Computed density and volume per atom of crystals of space group P3m1

Gathered in the table are 9 crystals of space group P3m1, together with their density and volume per atom as calculated with VASP using PBEsol. The mean atomic mass given in the table is not a calculated result but follows directly from the chemical formula.

| crystal | mean atomic mass (u) | density (g/cm³) | volume per atom (Å³) |
|---|---|---|---|
| Al2CuPt2 | 101.53 | 10.872 | 15.5 |
| Cu2AgSn | 88.42 | 8.991 | 16.3 |
| ZrHfNbPb3O9 | 75.21 | 8.981 | 13.9 |
| BiSbTe | 152.78 | 7.830 | 32.4 |
| Ni2BrN | 52.82 | 6.368 | 13.8 |
| HgPb3S4 | 118.80 | 6.275 | 31.4 |
| In2B2Sb3P | 80.94 | 5.768 | 23.3 |
| Al3CoNi | 39.71 | 4.922 | 13.4 |
| Al3InC2O2 | 31.47 | 4.200 | 12.4 |

The largest volume per atom in the set belongs to BiSbTe (32.4 Å³), and the smallest to Al3InC2O2 (12.4 Å³). The data suggest that the mean atomic mass is generally higher in crystals whose volume per atom is larger. A counterexample is provided by In2B2Sb3P, whose volume per atom is larger than that of Al2CuPt2 (23.3 Å³ against 15.5 Å³) while its mean atomic mass is lower (80.94 u against 101.53 u). Those 3 crystals in the table that contain aluminium show a mean volume per atom of 13.8 Å³, the rest one of 21.9 Å³.